The table lists 6 crystals of space group Cm that contain sulfur together with their minimum direct gaps, calculated with WC in Quantum ESPRESSO. The crystal structures had previously been relaxed with PBEsol. The mean atomic mass given in the table is not a result of the calculations but follows directly from the chemical formula.

| crystal | mean atomic mass (u) | minimum direct gap (eV) |
|---|---|---|
| Zn2SeS | 60.45 | 1.56 |
| Zn5Se2S3 | 58.10 | 1.41 |
| MgCd3Se2S2 | 72.95 | 0.96 |
| CdPb4SeS4 | 114.84 | 0.73 |
| HgPb4SeS4 | 123.66 | 0.81 |
| Cd5HgSe3S3 | 91.31 | 0.36 |

The largest minimum direct gap in the table belongs to Zn2SeS, with 1.56 eV, and the smallest to Cd5HgSe3S3, with 0.36 eV. The mean atomic mass and the minimum direct gap tend to move in opposite directions across the table.

Of HgPb4SeS4 and Cd5HgSe3S3, it is HgPb4SeS4 that has the higher mean atomic mass (123.66 u, against 91.31 u for Cd5HgSe3S3). Its minimum direct gap, however, is larger: 0.81 eV against 0.36 eV. The mean minimum direct gap is 0.68 eV over the 3 crystals that contain cadmium and 1.26 eV over the remaining ones.